Calculated maximum shift of a host atom, maximum gap near the Fermi level and defect formation energy of point defects in crystals that contain iodine

This table gives the maximum shift of a host atom, maximum gap near the Fermi level and defect formation energy of 10 point defects in crystals that contain iodine as calculated with PBEsol in VASP 6.6.1.

```
crystal	crystal structure	defect	max. shift of a host atom (Å)	max. gap near the Fermi level (eV)	defect formation energy (eV)
MgI2	–	Mg vacancy, sheet, cell of 35 atoms	0.079	3.47	1.3
RbKIBr	P4/mmm	I vacancy, cell of 31 atoms	0.105	3.26	3.6
CsTlICl	P4mm	Cs vacancy, cell of 31 atoms	0.254	2.42	3.6
CaMg2I6	–	I vacancy (next to 3 Mg), sheet, cell of 26 atoms	0.197	2.36	3.5
Tl3IBr2	P-6m2	O interstitial, cell of 25 atoms	0.909	1.72	0.3
GaCuI4	I-4	Ga vacancy, cell of 29 atoms	0.601	1.28	3.2
Mg2AsI	P3m1	As vacancy, cell of 35 atoms	0.423	1.13	3.1
NaAg2IBr2	P3m1	Ag interstitial, cell of 25 atoms	2.446	0.92	1.7
SrCaAsI	Pmm2	Sr vacancy, cell of 31 atoms	2.028	0.69	2.5
Ag5IO6	R-3c	I-on-Ag antisite (6-fold site), cell of 24 atoms	0.436	0.40	0.4
```

The maximum gap near the Fermi level and the maximum shift of a host atom move mostly in opposite directions: a larger maximum gap near the Fermi level usually goes with a smaller maximum shift of a host atom. The tendency does not hold for the O interstitial in Tl3IBr2 compared with the As vacancy in Mg2AsI. With 1.72 eV its maximum gap near the Fermi level is larger than the 1.13 eV of the As vacancy in Mg2AsI, while its maximum shift of a host atom of 0.909 Å is larger than 0.423 Å. The comparison of the Ag interstitial in NaAg2IBr2 with the I-on-Ag antisite in Ag5IO6 shows yet another exception of the same kind. With 0.92 eV, the Ag interstitial in NaAg2IBr2 has the larger maximum gap near the Fermi level (against 0.40 eV for the I-on-Ag antisite in Ag5IO6), and still its maximum shift of a host atom, 2.446 Å, is larger than the 0.436 Å obtained for the I-on-Ag antisite in Ag5IO6. The defects are neutral, and their energies are for atoms exchanged with the pure elements.